This table lists the elastic constant C44 and minimum direct gap of 12 crystals that contain aluminium. The values were calculated with LAK in VASP.

```
crystal      structure  C44 (GPa)  minimum direct gap (eV)
CsAlO2           Fd-3m       87.5                     5.45
Al3As2P          I-4m2       63.9                     2.53
AlAs          wurtzite       38.4                     2.49
AlSb          wurtzite       27.2                     1.44
AlP           wurtzite       45.7                     3.28
Al3Sb2As          P3m1       33.3                     0.93
RbAlO2           Fd-3m       83.5                     4.28
AlP        zinc blende       72.4                     4.40
AlSb       zinc blende       42.4                     1.91
Al2InAsP2         P3m1       40.8                     1.86
AlInAs2          P-4m2       47.2                     1.35
YScAlN3           P3m1      126.4                     2.17
```

Crystals with a higher elastic constant C44 tend to have a larger minimum direct gap as well. This is a general trend and not a strict rule. One exception can be seen when AlInAs2 is compared with AlAs. AlInAs2 has the higher elastic constant C44, 47.2 GPa against 38.4 GPa. But its minimum direct gap is smaller, 1.35 eV against 2.49 eV. The 3 crystals that contain antimony have a mean elastic constant C44 of 34.3 GPa. The other crystals have a mean elastic constant C44 of 67.3 GPa. Among these crystals, the elastic constant C44 is highest for YScAlN3, with 126.4 GPa. It is lowest for AlSb (wurtzite), with 27.2 GPa. In the series AlP (wurtzite) 45.7 GPa, AlAs 38.4 GPa, AlSb (wurtzite) 27.2 GPa, one element is replaced by the next one down its group. Each step decreases the elastic constant C44.